## Crystals with the Heusler structure: calculated density and lattice parameter a

Using VASP at the HSE06 level, I obtained the density and lattice parameter a for 7 crystals with the Heusler structure, as tabulated below. The mean atomic mass in the table is not a result of the calculations but follows directly from each formula.

```json
[
  {"crystal": "Ru2SiGe", "density (g/cm³)": 9.793, "a (Å)": 5.900, "mean atomic mass (u)": 76},
  {"crystal": "Al2PtIr", "density (g/cm³)": 13.174, "a (Å)": 6.059, "mean atomic mass (u)": 110},
  {"crystal": "Mg2AuAs", "density (g/cm³)": 7.166, "a (Å)": 6.672, "mean atomic mass (u)": 80},
  {"crystal": "Ca2AuAs", "density (g/cm³)": 6.094, "a (Å)": 7.267, "mean atomic mass (u)": 88},
  {"crystal": "Sr2AuAs", "density (g/cm³)": 6.664, "a (Å)": 7.639, "mean atomic mass (u)": 112},
  {"crystal": "CsNa2As", "density (g/cm³)": 3.659, "a (Å)": 7.723, "mean atomic mass (u)": 63},
  {"crystal": "Ba2AuAs", "density (g/cm³)": 7.116, "a (Å)": 7.990, "mean atomic mass (u)": 137}
]
```

As a rule, though not without exceptions, the crystals with a higher density are those whose lattice parameter a is smaller. Compare Ba2AuAs and Ca2AuAs. The density of Ba2AuAs is higher (7.116 g/cm³ against 6.094 g/cm³), but its lattice parameter a is larger (7.990 Å against 7.267 Å), contrary to the tendency.